Calculated minimum direct gaps of crystals that contain oxygen

For 10 crystals that contain oxygen, we calculated the minimum direct gaps with PBE0 as implemented in VASP 6.6.1. The crystal structures had been relaxed beforehand with a different method, r2SCAN. The mean atomic mass in the table is not a result of the calculations. It follows directly from the chemical formula.

```
crystal,mean atomic mass (u),minimum direct gap (eV)
Ca2TaBiO6 (P2_1/c),57,1.7
Cu3AgO2 (Cmce),55,2.6
Zr3SnPb2O9 (P4/mmm),63,3.8
SrSnO3 (cubic perovskite),51,4.7
Nb2O5 (Pmmn),38,5.2
ZrO2 (P2_1/c),41,6.1
TiSiGeO6 (P2),27,6.9
ZrO2 (C2/m),41,7.1
Si2GeO6 (C222),25,7.5
SiCO4 (P321),17,8.8
```

The minimum direct gap mostly decreases as the mean atomic mass increases, so a higher mean atomic mass usually means a smaller minimum direct gap. The tendency does not hold for ZrO2 (C2/m) and Nb2O5. Although ZrO2 (C2/m) has a higher mean atomic mass, 41 u compared with 38 u, its minimum direct gap of 7.1 eV is larger than the 5.2 eV of Nb2O5. The 3 crystals that contain silicon have a mean minimum direct gap of 7.7 eV, compared with 4.5 eV for the others. Of all crystals listed, SiCO4 has the largest minimum direct gap (8.8 eV), while Ca2TaBiO6 has the smallest minimum direct gap (1.7 eV).